### Crystals with the spinel structure and their calculated lattice parameter a, bulk modulus and longitudinal speed of sound

The following values are calculated, not measured: lattice parameter a, bulk modulus and longitudinal speed of sound for 10 crystals with the spinel structure, obtained with PET-OMat-S in UPET.

| crystal | a (Å) | bulk modulus (GPa) | longitudinal speed of sound (km/s) |
|---|---|---|---|
| Mg2TiO4 | 8.469 | 148 | 8.340 |
| CdAl2O4 | 8.477 | 179 | 7.410 |
| TiNi2O4 | 8.413 | 178 | 7.372 |
| LiCo2O4 | 8.038 | 124 | 6.418 |
| MnNi2O4 | 8.393 | 149 | 5.641 |
| SiSn2O4 | 9.277 | 121 | 5.298 |
| In2FeS4 | 10.671 | 69 | 4.903 |
| In2CdS4 | 11.021 | 63 | 4.441 |
| Cr2CdSe4 | 10.865 | 66 | 4.209 |
| Ni2AgTe4 | 11.132 | 61 | 3.498 |

Crystals with a higher longitudinal speed of sound tend to have a higher bulk modulus as well, although the trend is not strict. This does not hold for Mg2TiO4 and TiNi2O4. Although the longitudinal speed of sound of Mg2TiO4 is higher (8.340 km/s compared with 7.372 km/s), its bulk modulus is lower (148 GPa compared with 178 GPa). At the upper end of the bulk modulus values is CdAl2O4 with 179 GPa. At the lower end is Ni2AgTe4 with 61 GPa.